## Change in volume per atom, distance to the site's neighbours and maximum atomic spin moment computed for point defects in crystals that contain molybdenum

The change in volume per atom, distance to the site's neighbours and maximum atomic spin moment of 6 point defects in crystals that contain molybdenum are given in the table. All of them were obtained from calculations with rVV10 in the unnamed code.

| crystal | crystal structure | defect | change in volume (%) | mean distance to neighbours (Å) | max. spin moment of an atom (μB) |
|---|---|---|---|---|---|
| WMo3O12 | Pm | 4.17% N | 0.5 | 1.8215 | 0.52 |
| MoCl3 | C2/m | S-doped, cell of 32 atoms | −0.2 | 2.2737 | 1.25 |
| MoTe2 | P6_3/mmc | Mg-doped, cell of 24 atoms | 1.7 | 2.9127 | 0.52 |
| MoSe2 | P6_3/mmc | 12.5% Ca | 3.6 | 2.7466 | 0.42 |
| MoO3 | Pnma | 25% Au | −1.3 | 1.9674 | 0.57 |
| VMoTe3S | P3m1 | Br-doped, cell of 24 atoms | −1.1 | 2.5835 | 0.69 |

The change in volume per atom is largest for MoSe2 with 12.5% Ca (3.6 %) and smallest for MoO3 with 25% Au (−1.3 %). There is a tendency for a larger maximum atomic spin moment to go with a smaller change in volume per atom. It is a tendency, not a strict rule. Compare S-doped MoCl3 with MoO3 with 25% Au: the maximum atomic spin moment is 1.25 μB for S-doped MoCl3 and 0.57 μB for MoO3 with 25% Au, so S-doped MoCl3 has the larger maximum atomic spin moment. Even so, its change in volume per atom of −0.2 % is larger than the −1.3 % of MoO3 with 25% Au.